**Crystals that contain cadmium: density and volume per atom**

Values of density and volume per atom for 9 crystals that contain cadmium. They were calculated in VASP 6.6.1 with PBE. The mean atomic mass is not a calculated result. It follows from the formula.

| crystal | density (g/cm³) | mean atomic mass (u) | volume per atom (Å³) |
|---|---|---|---|
| ZnCdH4 (P4/mmm) | 4.6 | 30 | 10.93 |
| BeCdS4 (P4) | 2.7 | 42 | 25.16 |
| Na2CdS2 (P-3m1) | 2.2 | 45 | 33.08 |
| Zn2CdSeS2 (Cmc2_1) | 4.6 | 64 | 23.06 |
| KCd2 (rutile) | 2.7 | 88 | 54.03 |
| CrCd2 (P6/mmm) | 7.7 | 92 | 20.03 |
| BeCd2Te3 (P1) | 5.5 | 103 | 31.07 |
| MgCd3Te4 (C2) | 5.0 | 109 | 35.85 |
| CdW3 (Cu3Au type) | 16.5 | 166 | 16.74 |

The density of CdW3 is 16.5 g/cm³, the highest here. The density of Na2CdS2 is 2.2 g/cm³, the lowest here. A higher mean atomic mass mostly goes with a higher density in this table. An example that breaks the trend is Na2CdS2, whose mean atomic mass of 45 u is higher than the 30 u of ZnCdH4, but whose density of 2.2 g/cm³ is lower than the 4.6 g/cm³ of ZnCdH4. Density is mean atomic mass over volume per atom. Na2CdS2 has the heavier atoms, but its volume per atom of 33.08 Å³ exceeds the 10.93 Å³ of ZnCdH4 by enough to make it less dense. MgCd3Te4 against CrCd2 is likewise an exception. Mean atomic mass: 109 u for MgCd3Te4, 92 u for CrCd2. Density: 5.0 g/cm³ for MgCd3Te4, 7.7 g/cm³ for CrCd2. So MgCd3Te4 has the higher mean atomic mass but the lower density. MgCd3Te4 is less dense than CrCd2 although its atoms are heavier. The reason is that they take up more room: 35.85 Å³ per atom against 20.03 Å³. The 3 crystals that contain sulfur have a mean density of 3.2 g/cm³. The others have a mean density of 7.0 g/cm³. Measured volumes are usually slightly smaller than those from PBE. The densities here are therefore slightly low.